Below are 6 aluminium vacancies in crystals that contain nitrogen. We calculated their defect formation energy and gap between filled and empty levels with LDA, using Quantum ESPRESSO.

```
crystal   crystal structure                                                                 defect  defect formation energy (eV)  gap between filled and empty levels (eV)
Al3InN4               Pm-3m                                           Al vacancy, cell of 31 atoms                         5.487                                      0.00
ScAlN2                  R3m                                           Al vacancy, cell of 27 atoms                         9.435                                      0.34
Ga3AlN4                Cmm2    Al vacancy, +1% biaxial strain in the (110) plane, cell of 31 atoms                         9.809                                      0.16
AlBN2                 P-4m2  Al vacancy, −1.2% biaxial strain in the (001) plane, cell of 63 atoms                         6.836                                      0.00
YSc2AlN4                R3m                                           Al vacancy, cell of 31 atoms                         8.229                                      0.00
GaAl3N4               P-43m                                           Al vacancy, cell of 31 atoms                         9.990                                      0.45
```

As a rule, a higher defect formation energy comes with a larger gap between filled and empty levels. There may be exceptions. The trend is not strict. For the Al vacancy in Ga3AlN4 the defect formation energy is 9.809 eV, for the Al vacancy in ScAlN2 it is 9.435 eV. So the Al vacancy in Ga3AlN4 has the higher defect formation energy. But the gap between filled and empty levels of the Al vacancy in Ga3AlN4 (0.16 eV) is smaller than that of the Al vacancy in ScAlN2 (0.34 eV). We treat neutral defects only. The energies assume exchange of atoms with the pure elements.